Results for crystals of four elements: volume per atom, band gap and formation energy

Each of the 13 crystals of four elements below was calculated with PBE+D3(BJ) in SIESTA 5.4.2, and the table gives the resulting volume per atom, band gap and formation energy.

| crystal | volume per atom (Å³) | band gap (eV) | formation energy (eV/atom) |
|---|---|---|---|
| Li2BeSiO4 (Pc) | 8.825 | 6.1 | -2.65 |
| RbNaCl2O8 (R3m) | 17.098 | 4.5 | -0.53 |
| Al6Ga2SbP7 (Cm) | 21.463 | 0.6 | -0.45 |
| GaIn3Sb2As2 (Pmm2) | 30.683 | 0.0 | -0.12 |
| Al2Ga2As3N (Cm) | 19.829 | 0.0 | -0.35 |
| Al3GaSb2As2 (Pmm2) | 26.208 | 0.6 | -0.22 |
| Cu2ZnSnSe4 (I-4) | 23.652 | 0.0 | -0.26 |
| CsSnI2Cl (Pmmm) | 41.645 | 1.8 | -1.48 |
| MgZnHg2Te4 (I-4) | 33.181 | 0.6 | -0.32 |
| GaIn2SbP2 (P3m1) | 27.110 | 0.0 | -0.13 |
| KAgGeS3 (P2_1) | 24.343 | 1.9 | -0.69 |
| Cs2InAgBr6 (Fm-3m) | 33.879 | 0.2 | -1.52 |
| MgZnCd2Te4 (I-4) | 32.914 | 1.3 | -0.40 |

Sorting by formation energy roughly sorts by band gap as well, but in the opposite direction. This does not hold for MgZnCd2Te4 against Cs2InAgBr6. With -0.40 eV/atom its formation energy is higher than the -1.52 eV/atom of Cs2InAgBr6, but its band gap is larger: 1.3 eV compared with 0.2 eV. Taking only the 5 crystals that contain gallium, the mean band gap comes to 0.2 eV, against 2.0 eV for the remaining ones.